We report here the Poisson's ratio and transverse speed of sound of 12 crystals that contain sodium, each calculated with PET-OMAD-S in UPET.

| crystal | Poisson's ratio | transverse speed of sound (km/s) |
|---|---|---|
| Na3BiSe4 (I-43m) | 0.357 | 1.2 |
| Na2LiSb (P6_3mc) | 0.360 | 1.4 |
| NaSb2 (cubic Laves) | 0.364 | 1.5 |
| KNaAg4S3 (Cm) | 0.348 | 1.5 |
| KNa3Ag8S6 (Cm) | 0.343 | 1.6 |
| Na3LiTe2 (Pn-3m) | 0.323 | 1.6 |
| NaTlSb2S4 (C2/m) | 0.288 | 1.9 |
| NaLiSe (half-Heusler) | 0.337 | 2.0 |
| NaNbSe2 (P6_3/mmc) | 0.249 | 2.6 |
| NaF (rock salt) | 0.223 | 3.4 |
| Na4H3F (Pm-3m) | 0.175 | 3.7 |
| NaLaO2 (R-3m) | 0.330 | 3.7 |

Of all entries, NaSb2 has the highest Poisson's ratio (0.364) and Na4H3F the lowest (0.175). There is a clear tendency for the Poisson's ratio to be lower in crystals whose transverse speed of sound is higher. One departure from this trend involves NaLaO2 and NaNbSe2: although the transverse speed of sound of NaLaO2 is higher (3.7 km/s versus 2.6 km/s), its Poisson's ratio, 0.330, is higher than that of NaNbSe2, 0.249. In NaSb2 and Na3BiSe4 we find one more exception: NaSb2 has the higher transverse speed of sound (1.5 km/s vs. 1.2 km/s), while its Poisson's ratio is higher (0.364 vs. 0.357).